## Effective electron mass, density and mean nearest-neighbour distance of crystals that contain scandium

Listed below are 10 crystals that contain scandium, each with its effective electron mass, density and mean nearest-neighbour distance, all calculated with HSE06 as implemented in VASP. Calculations such as these do not indicate whether all of the crystals can be made. Certain of them exist solely on paper.

| crystal | electron mass (mₑ) | density (g/cm³) | mean nearest-neighbour distance (Å) |
|---|---|---|---|
| Sc2AgAsSe2 (I-4m2) | 1.03 | 4.254 | 2.6042 |
| ScAgS2 (I-42d) | 0.85 | 3.679 | 2.4826 |
| Mg2ScCuS4 (I-42m) | 0.89 | 2.691 | 2.4003 |
| ScAuS2 (R-3m) | 0.56 | 5.524 | 2.3646 |
| ScCuS2 (R-3m) | 0.70 | 3.260 | 2.2530 |
| ScTaPb2O6 (Fm-3m) | 0.28 | 9.100 | 2.1690 |
| Ca2ScTaO6 (Fm-3m) | 0.54 | 5.193 | 2.1432 |
| ScAlGa2O6 (R3) | 0.38 | 5.165 | 1.9224 |
| ScAlO3 (R3c) | 2.51 | 4.073 | 1.9101 |
| CuScO2 (R-3m) | 0.68 | 4.531 | 1.9083 |

ScTaPb2O6 stands at the upper end of the range, with a density of 9.100 g/cm³, and Mg2ScCuS4 at the lower end, with 2.691 g/cm³. Crystals with a larger effective electron mass tend, on the whole, to have a lower density. One departure concerns Sc2AgAsSe2 and ScCuS2. With an effective electron mass of 1.03 mₑ, Sc2AgAsSe2 exceeds ScCuS2 (0.70 mₑ), while its density, at 4.254 g/cm³, is higher than that of ScCuS2, at 3.260 g/cm³. Separating out the 3 crystals that contain copper gives a mean density of 3.494 g/cm³ for this group and 5.284 g/cm³ for the others.